**Shear modulus and Poisson's ratio for a set of crystals that contain selenium**

Using UPET with PET-MAD-S 1.6+D3(BJ), we calculated the shear modulus and Poisson's ratio of 11 crystals that contain selenium. The results are tabulated here. Mean atomic mass is derived from composition, not from the calculations.

| crystal | structure | shear modulus (GPa) | mean atomic mass (u) | Poisson's ratio |
|---|---|---|---|---|
| WMoSe3S | Pm | 34.5 | 91 | 0.21 |
| W2TeSe3 | P-6m2 | 28.5 | 122 | 0.24 |
| ZrPtSe2S2 | Pm | 21.1 | 85 | 0.25 |
| ZrSnSe3S | Cm | 19.1 | 80 | 0.26 |
| Bi2Sb2Se3S3 | Pm | 21.1 | 99 | 0.26 |
| La2SeCl2F2 | R-3m | 25.6 | 67 | 0.28 |
| GeSn2Se3S3 | P31m | 18.5 | 71 | 0.28 |
| Rb2B2SeS5 | P2_1 | 10.7 | 43 | 0.29 |
| Mg7CdTe2Se2S4 | Pm | 17.6 | 51 | 0.34 |
| Ga2CuAgSe4 | I-4 | 21.0 | 78 | 0.35 |
| Cd2TeSe | Pmn2_1 | 13.5 | 108 | 0.36 |

Among all entries, Cd2TeSe has the highest Poisson's ratio at 0.36, while WMoSe3S has the lowest at 0.21. Where the shear modulus is higher, the Poisson's ratio is usually lower. For La2SeCl2F2 and ZrSnSe3S, the trend is reversed: 25.6 GPa against 19.1 GPa in shear modulus, but 0.28 against 0.26 in Poisson's ratio, so the Poisson's ratio of La2SeCl2F2 is higher. Ga2CuAgSe4 and GeSn2Se3S3 also deviate from this trend. Although Ga2CuAgSe4 has the higher shear modulus (21.0 GPa against 18.5 GPa for GeSn2Se3S3), its Poisson's ratio is higher, at 0.35 compared with 0.28.